### Crystals that contain tellurium compared by entropy at 298 K and density

Below are the entropy at 298 K and density of 7 crystals that contain tellurium, all calculated in VASP 6.6.1 at the PBEsol level.

```
crystal     structure  entropy at 298 K (J/(K·mol of atoms))  density (g/cm³)
Mg2TeSe         I-42d                                   36.2              3.6
MgZn2TeS2        P3m1                                   32.7              4.1
Ca4Te3Se        Pm-3m                                   39.8              4.3
Li2AlGaTe4        I-4                                   37.1              4.4
SrCaTe2        P4/mmm                                   43.5              4.7
Cd2TeS           P3m1                                   42.7              5.4
BeCd3Te4        P-43m                                   42.2              5.8
```

Where the density is higher, the entropy at 298 K tends to be higher too. The trend fails for BeCd3Te4 against SrCaTe2. With the higher density (5.8 g/cm³ against 4.7 g/cm³), BeCd3Te4 has the lower entropy at 298 K (42.2 J/(K·mol of atoms) against 43.5 J/(K·mol of atoms)). BeCd3Te4 has the highest density in the table, 5.8 g/cm³, and Mg2TeSe the lowest, 3.6 g/cm³.